## Ionisation energy, band gap and electron affinity for films with (100) faces

This table holds ionisation energy, band gap and electron affinity of 7 films with (100) faces. None of it is measured. I calculated everything with PBE in GPAW. All structures had been relaxed with PBEsol first.

```
crystal         crystal structure                     film  ionisation energy (eV)  band gap (eV)  electron affinity (eV)
AlGa2P3(100)                I-4m2                    3.9 Å                   5.740           2.07                     3.7
Ga2InSb3(100)                Imm2                    8.8 Å                   4.381           0.69                     3.7
AlGa2InO6(100)                  –  12 Å, In at the surface                   6.567           2.44                     4.1
GaInAs2(100)               Pmn2_1                    6.2 Å                   4.918           0.50                     4.4
CdSO4(100)                 Pmn2_1                   16.3 Å                   7.457           2.93                     4.5
SiO2(100)                    P2_1                   13.1 Å                   6.486           1.80                     4.7
Ga3AsP2(100)                I-4m2                    5.8 Å                   5.128           0.26                     4.9
```

The ionisation energy and the band gap tend to rise together in this table. Compare Ga3AsP2(100) and Ga2InSb3(100). The ionisation energy of Ga3AsP2(100) is higher (5.128 eV against 4.381 eV), but its band gap, 0.26 eV, is smaller than that of Ga2InSb3(100), 0.69 eV. CdSO4(100) has the highest ionisation energy in the table, 7.457 eV. Ga2InSb3(100) has the lowest, 4.381 eV. Averaged over the 3 crystals that contain oxygen, the ionisation energy is 6.837 eV. For the others it is 5.042 eV.